Crystals of two elements compared by Drude plasma energy and c-axis product of resistivity and mean free path

Using GPAW at the PBE level, we computed the Drude plasma energy and c-axis product of resistivity and mean free path of 14 crystals of two elements. The table collects these results. Mind that the mean atomic mass was not calculated in the same sense as the other columns: it is fixed by the chemical formula.

```
crystal  structure  mean atomic mass (u)  Drude plasma energy (eV)  c-axis product of resistivity and mean free path (×10⁻¹⁶ Ω m²)
PtIr        P4/mmm                193.65                      8.31                                                            3.66
VP2         P6/mmm                 37.63                      8.62                                                            4.13
AuMo     CsCl type                146.46                      6.25                                                            5.14
Re2W        I4/mmm                185.42                      8.78                                                            5.26
WMo         P4/mmm                139.90                      8.36                                                            5.62
Al2Cu       I4/mcm                 39.17                      8.85                                                            6.70
TaMo        P4/nmm                138.45                      7.27                                                            8.21
AgIr        P4/mmm                150.05                      7.09                                                            9.93
CuSn     NiAs type                 91.13                      8.08                                                           10.18
LaAl4       I4/mmm                 49.37                      5.09                                                           10.38
HfAl3       I4/mmm                 64.86                      4.80                                                           15.87
LaGa2       P6/mmm                 92.79                      3.83                                                           21.82
HfB2        P6/mmm                 66.70                      4.71                                                           22.64
CaGa4       I4/mmm                 63.79                      4.77                                                           42.82
```

Compare the Drude plasma energy with the c-axis product of resistivity and mean free path: where the first is higher, the second is usually smaller. The tendency does not hold for Al2Cu and PtIr. The Drude plasma energy of Al2Cu is higher, 8.85 eV against 8.31 eV, but its c-axis product of resistivity and mean free path, 6.70 ×10⁻¹⁶ Ω m², is larger than that of PtIr, 3.66 ×10⁻¹⁶ Ω m².

A second exception is CuSn compared with AuMo: the Drude plasma energy of CuSn is higher (8.08 eV against 6.25 eV), yet its c-axis product of resistivity and mean free path is larger (10.18 ×10⁻¹⁶ Ω m² against 5.14 ×10⁻¹⁶ Ω m²). The Drude plasma energy is highest for Al2Cu, at 8.85 eV, and lowest for LaGa2, at 3.83 eV.